This table collects calculated band gaps for 6 crystals of space group Pmm2. The method throughout is r2SCAN+rVV10, and the program is the unnamed code. Before these calculations, the structures had been relaxed with another method, PBE. The mean atomic mass listed here follows from the formula alone and is not an output of the calculations.

\begin{tabular}{lrr}
\hline
crystal & mean atomic mass (u) & band gap (eV) \\
\hline
SrCaHf2O6 & 58 & 4.3 \\
AlAg6Pb & 110 & 0.0 \\
SrCaZr2O6 & 41 & 3.9 \\
SrCaTi2O6 & 32 & 2.5 \\
TiSnPb2O6 & 68 & 2.4 \\
AlAg6Sb & 99 & 0.0 \\
\hline
\end{tabular}

The values SrCaTi2O6 2.5 eV, SrCaZr2O6 3.9 eV, SrCaHf2O6 4.3 eV show the band gap increasing steadily as one element is replaced by the next heavier member of its group. As a rule, crystals with a higher mean atomic mass have a smaller band gap, though the tendency is not strict. SrCaHf2O6 and SrCaTi2O6 show an exception. The mean atomic mass is higher for SrCaHf2O6 (58 u, against 32 u for SrCaTi2O6), yet the band gap of SrCaHf2O6 is larger: 4.3 eV against 2.5 eV. A mean band gap of 3.6 eV is found for the 3 crystals that contain calcium, against 0.8 eV for all other crystals in the table.